# A comparison of net spin moments per atom among crystals of three elements

The following table summarises calculated net spin moments per atom for 12 crystals of three elements, obtained with WC in GPAW. The crystal structures used here had been relaxed beforehand with PBE. The mean atomic mass given in the table is not a calculated result but follows directly from the chemical formula.

| crystal | net moment per atom (μB) | mean atomic mass (u) |
|---|---|---|
| FeCo2Ge (Heusler) | 1.344 | 61.59 |
| FeCo2Si (Heusler) | 1.303 | 50.45 |
| Co7SiGe (P3m1) | 0.972 | 57.03 |
| TiCr2Sn6 (C222) | 0.550 | 96.01 |
| VCrO4 (Cmcm) | 0.500 | 27.82 |
| InCoNi (P6_3/mmc) | 0.318 | 77.48 |
| KTiS2 (R-3m) | 0.218 | 37.77 |
| NiCuIr (P3m1) | 0.218 | 104.82 |
| KNiF3 (cubic perovskite) | 0.000 | 30.96 |
| Zn2CrFe (P4/mmm) | 0.000 | 59.65 |
| MnGeS2 (C2/m) | 0.000 | 47.92 |
| RbFeTe2 (C2/c) | 0.000 | 99.13 |

Averaged over the 4 crystals that contain cobalt, the net spin moment per atom is 0.984 μB, compared with 0.186 μB for the others. Comparing the net spin moment per atom with the mean atomic mass across the table reveals no clear trend.